For 12 crystals of four elements, the table shows density, minimum direct gap and mean nearest-neighbour distance. These are results of rev-vdW-DF2 calculations run in Quantum ESPRESSO 7.5.

| crystal | density (g/cm³) | minimum direct gap (eV) | mean nearest-neighbour distance (Å) |
|---|---|---|---|
| Al2B2AsN3 (Pmm2) | 3.278 | 1.41 | 1.64 |
| AlB3As2N2 (Pmm2) | 3.591 | 0.98 | 1.63 |
| AlB3SbN3 (Imm2) | 3.609 | 1.80 | 1.59 |
| ZnGeSeS (P-6m2) | 3.893 | 0.53 | 2.43 |
| Zr3Hf2Se3S7 (P3m1) | 5.205 | 0.95 | 2.58 |
| ZrHfSeS3 (P3m1) | 5.365 | 1.02 | 2.58 |
| Mo4Te2SeS5 (Cm) | 6.009 | 0.73 | 2.47 |
| Ge2BiSbSe5 (P3m1) | 6.278 | 0.23 | 2.83 |
| GePbPBr (Pmn2_1) | 6.335 | 1.02 | 2.66 |
| PtSnSe2S2 (Cm) | 6.579 | 1.00 | 2.49 |
| Tl3AsSeS2 (Cm) | 7.080 | 0.90 | 2.63 |
| W4Te2Se3S3 (P3m1) | 8.832 | 0.86 | 2.53 |

As a rule, though with exceptions, a crystal with a higher density here also has a larger mean nearest-neighbour distance. W4Te2Se3S3 and Ge2BiSbSe5 are an exception. The density of W4Te2Se3S3, 8.832 g/cm³, exceeds that of Ge2BiSbSe5, 6.278 g/cm³, yet the mean nearest-neighbour distance of W4Te2Se3S3 is smaller: 2.53 Å against 2.83 Å.

Among the crystals, the 3 that contain boron average 3.493 g/cm³ in density. The others average 6.175 g/cm³. W4Te2Se3S3 has the highest density in the table, at 8.832 g/cm³, and Al2B2AsN3 the lowest, at 3.278 g/cm³.